This table gives the volume per atom and density of 13 crystals of the Cu3Au type. The values are results of calculations with PBE in the unnamed code. Unlike the other columns, the mean atomic mass requires no calculation. The formula determines it.

```
crystal  volume per atom (Å³)  mean atomic mass (u)  density (g/cm³)
CrW3                    15.41                   151            16.26
OsBi3                   25.50                   204            13.30
In3O                    22.11                    90             6.77
Sr3Mo                   35.14                    90             4.24
Na3Ti                   28.38                    29             1.71
Hf3H                    18.97                   134            11.74
BaNb3                   22.02                   104             7.84
CsIr3                   18.21                   177            16.18
Ba3Ge                   40.06                   121             5.02
ZnMo3                   15.23                    88             9.63
KRh3                    17.08                    87             8.45
BAs3                    16.86                    59             5.80
CrOs3                   13.78                   156            18.76
```

Of all entries, CrOs3 has the highest density (18.76 g/cm³). At the other end stands Na3Ti, with 1.71 g/cm³. On the whole, the mean atomic mass is higher where the density is higher. This is a tendency, not a law. ZnMo3 is an exception. Its density is higher than that of Ba3Ge (9.63 g/cm³ against 5.02 g/cm³). Yet its mean atomic mass, 88 u, is lower than that of Ba3Ge, 121 u. Ba3Ge is less dense than ZnMo3 despite heavier atoms. Its volume per atom is 40.06 Å³, whereas that of ZnMo3 is 15.23 Å³. The greater volume explains the lower density. Another exception appears when KRh3 is compared with Sr3Mo. KRh3 has a higher density (8.45 g/cm³ against 4.24 g/cm³). Its mean atomic mass is still lower (87 u against 90 u). Why is Sr3Mo less dense than KRh3, when its atoms are heavier? The answer lies in the volume per atom, 35.14 Å³ for Sr3Mo and 17.08 Å³ for KRh3. Density is mean atomic mass divided by this volume. We note that PBE usually overestimates volumes slightly. The densities are then slightly too low.